Calculated values of ionisation energy, band gap and surface energy are reported here for 15 films with (0001) faces. They were obtained with GPAW 26.7.0 at the PBE level.

```
crystal        crystal structure    film  ionisation energy (eV)  band gap (eV)  surface energy (J/m²)
LuF3(0001)                 P-3c1   3.4 Å                   8.488            5.8                   0.38
SiO2(0001)                P3_221   7.3 Å                   8.453            3.5                   2.17
Al2O3(0001)                 R-3c   4.4 Å                   5.565            3.3                   1.67
GeO2(0001)                P3_121   9.6 Å                   8.246            3.3                   0.50
Y2O3(0001)                  R-3c   7.6 Å                   3.946            2.6                   1.34
ScInO3(0001)                 R-3   4.8 Å                   5.365            2.1                   1.11
In2S3(0001)                 R-3c   8.9 Å                   6.846            1.8                   0.04
SnO2(0001)                P3_221  12.8 Å                   7.158            1.5                   0.30
In2O3(0001)                 R-3c  14.8 Å                   6.311            1.2                   1.03
Cu3AgO2(0001)               R-3m   6.2 Å                   5.460            1.0                   0.18
TiNiO3(0001)                 R-3   9.2 Å                   5.317            0.5                   0.73
Rh2O3(0001)                 R-3c   9.3 Å                   4.953            0.4                   1.16
Te(0001)                  P3_121   6.0 Å                   5.629            0.4                   0.19
TiC(0001)               P6_3/mmc   8.6 Å                   4.458            0.4                   1.70
K3P(0001)               P6_3/mmc  20.3 Å                   2.101            0.2                   0.21
```

The values of ionisation energy span the interval between 2.101 eV, for K3P(0001), and 8.488 eV, for LuF3(0001). As a rule, though not in every case, the ionisation energy is higher for crystals whose band gap is larger. A comparison of Y2O3(0001) and Te(0001) runs against this tendency. Y2O3(0001) has the larger band gap of the two (2.6 eV against 0.4 eV), while its ionisation energy (3.946 eV) is lower than that of Te(0001) (5.629 eV).